A table of maximum zone-centre phonon frequency without LO shift, minimum optical phonon frequency and density for crystals that contain tellurium

We look at 10 crystals that contain tellurium in this table. The columns hold the maximum zone-centre phonon frequency without LO shift, minimum optical phonon frequency and density. Every value was calculated with SIESTA 5.4.2 using AM05.

\begin{tabular}{lrrr}
\hline
crystal & max. phonon at Γ, no LO shift (cm⁻¹) & min. optical phonon at Γ (cm⁻¹) & density (g/cm³) \\
\hline
NaSc2CuTe4 (P4/mmm) & 247 & -59 & 5.7 \\
NaLiSc2Te4 (P4/mmm) & 255 & -40 & 5.0 \\
Cd3PbTe4 (Amm2) & 141 & 11 & 5.8 \\
Hg2TeSe (P3m1) & 162 & 17 & 7.6 \\
Sn3Te2Se (P-3m1) & 144 & 20 & 6.3 \\
Rb2NiTe2 (Immm) & 256 & 41 & 4.8 \\
AlCuTe2 (R3m) & 368 & 42 & 5.2 \\
Mg2TeSe (R3m) & 295 & 46 & 3.5 \\
ZnCdTe2 (P-4m2) & 176 & 49 & 5.6 \\
RuTe2 (Pa-3) & 237 & 100 & 9.0 \\
\hline
\end{tabular}

For RuTe2 the density is 9.0 g/cm³. No crystal in the table goes above that. For Mg2TeSe it is 3.5 g/cm³, and none goes below. Now compare density and maximum zone-centre phonon frequency without LO shift. Crystals with a higher density mostly have a lower maximum zone-centre phonon frequency without LO shift. This is a tendency, not a strict rule.

Not every pair follows the trend. For RuTe2 the density is 9.0 g/cm³ and the maximum zone-centre phonon frequency without LO shift is 237 cm⁻¹. For Cd3PbTe4 they are 5.8 g/cm³ and 141 cm⁻¹. So RuTe2 has the higher density, but its maximum zone-centre phonon frequency without LO shift is higher. NaSc2CuTe4 and Cd3PbTe4 have nearly equal density, 5.7 g/cm³ and 5.8 g/cm³. Yet for NaSc2CuTe4 the maximum zone-centre phonon frequency without LO shift is 247 cm⁻¹, and for Cd3PbTe4 it is 141 cm⁻¹. A word on signs. The table lists imaginary phonon frequencies as negative values. Any such value tells us that this form of the structure is not stable.